**Calculated maximum atomic spin moment and maximum gap near the Fermi level of point defects in crystals that contain fluorine**

Included here are 6 point defects in crystals that contain fluorine, each with its maximum atomic spin moment and maximum gap near the Fermi level. The calculations were carried out in GPAW at the LDA level.

```
crystal     crystal structure                             defect  max. spin moment of an atom (μB)  max. gap near the Fermi level (eV)
NiPtF6                    R-3       Ni vacancy, cell of 31 atoms                             1.666                               0.740
TiTl4SnF12              P-3m1         Pb-doped, cell of 36 atoms                             0.278                               2.592
Sr2CaF6                 P-3m1       Sr vacancy, cell of 35 atoms                             0.163                               7.033
VF4                         –  Sc-doped, sheet, cell of 20 atoms                             0.763                               0.599
BaCaCl2F2                P4mm                            12.5% S                             0.382                               3.736
CaF2                 fluorite   F interstitial, cell of 25 atoms                             0.349                               7.224
```

The largest maximum atomic spin moment in the table belongs to the Ni vacancy in NiPtF6 (1.666 μB), and the smallest to the Sr vacancy in Sr2CaF6 (0.163 μB). On the whole, maximum atomic spin moment and maximum gap near the Fermi level move in opposite directions: where the maximum atomic spin moment is larger, the maximum gap near the Fermi level tends to be smaller.

The Ni vacancy in NiPtF6 and Sc-doped VF4 go against this tendency. The maximum atomic spin moment of the Ni vacancy in NiPtF6 is larger (1.666 μB compared with 0.763 μB), but its maximum gap near the Fermi level, at 0.740 eV, is larger than the 0.599 eV of Sc-doped VF4. The 3 crystals that contain calcium have a mean maximum atomic spin moment of 0.298 μB. For the remaining entries the mean is 0.902 μB.